### Summary of mean nearest-neighbour distance and formation energy for crystals that contain nitrogen

Calculations with PET-OMAD-S in UPET 0.3.1 were carried out for 11 crystals that contain nitrogen, and the resulting mean nearest-neighbour distance and formation energy are collected below.

```
crystal     structure  mean nearest-neighbour distance (Å)  formation energy (eV/atom)
SrCaNCl           R3m                                2.603                      -1.596
Ti2MoCN2         P3m1                                2.097                      -1.216
Zr2Ti2NbN5       Immm                                2.169                      -1.771
MgGe2SnN4          Cm                                1.910                      -0.202
TiNbCN          I-4m2                                2.131                      -1.228
Zr2CN            Imma                                2.300                      -1.516
ZnSnN2            R3m                                2.040                       0.021
Hf3TiN4         P-6m2                                2.207                      -1.874
Mg3Si2GeN6       P31m                                1.804                      -0.809
Sc2GaIn3N6       P4mm                                2.189                      -0.582
Sc3GaN4          C2/m                                2.186                      -1.584
```

Crystals with a larger mean nearest-neighbour distance tend to have a lower formation energy, though not without exceptions. The tendency does not hold for Zr2CN compared with Zr2Ti2NbN5. With mean nearest-neighbour distance values of 2.300 Å and 2.169 Å, their formation energies are -1.516 eV/atom and -1.771 eV/atom, so the formation energy of Zr2CN is higher.

A further exception is found for Sc2GaIn3N6 and TiNbCN: Sc2GaIn3N6 has the larger mean nearest-neighbour distance (2.189 Å against 2.131 Å), yet its formation energy is higher (-0.582 eV/atom against -1.228 eV/atom). Averaged over the 4 crystals that contain titanium, the formation energy is -1.522 eV/atom. For the remaining crystals the average is -0.895 eV/atom.